# Calculated effective hole mass and band gap of crystals of space group C2 that contain nitrogen

In this section we turn to 6 crystals of space group C2 that contain nitrogen, whose effective hole mass and band gap were calculated with LDA using CP2K and are set out in the table below. The crystal structures used here had been relaxed beforehand with PBEsol. Of the quantities in the table, only the mean atomic mass is not a calculated result, being given by the formula of each crystal.

| crystal | hole mass (mₑ) | mean atomic mass (u) | band gap (eV) |
|---|---|---|---|
| YSc2Al3N6 | 0.42 | 29 | 0.73 |
| Sc2GaInB2N6 | 1.84 | 32 | 1.58 |
| YSc2Ga3N6 | 0.44 | 39 | 1.34 |
| Y2Sc2GaInN6 | 0.62 | 45 | 1.09 |
| YSc2In3N6 | 0.73 | 51 | 1.60 |
| Ga3In2N5 | 0.21 | 51 | 0.68 |

The effective hole mass and the band gap tend to go together: where the effective hole mass is larger, the band gap is mostly larger as well. A departure from this tendency is seen for Sc2GaInB2N6 and YSc2In3N6. Of the two, Sc2GaInB2N6 has the larger effective hole mass, 1.84 mₑ compared with 0.73 mₑ, whereas its band gap, 1.58 eV, is smaller than the 1.60 eV of YSc2In3N6. Of the crystals listed, YSc2In3N6 has the largest band gap, 1.60 eV, and Ga3In2N5 the smallest, at 0.68 eV.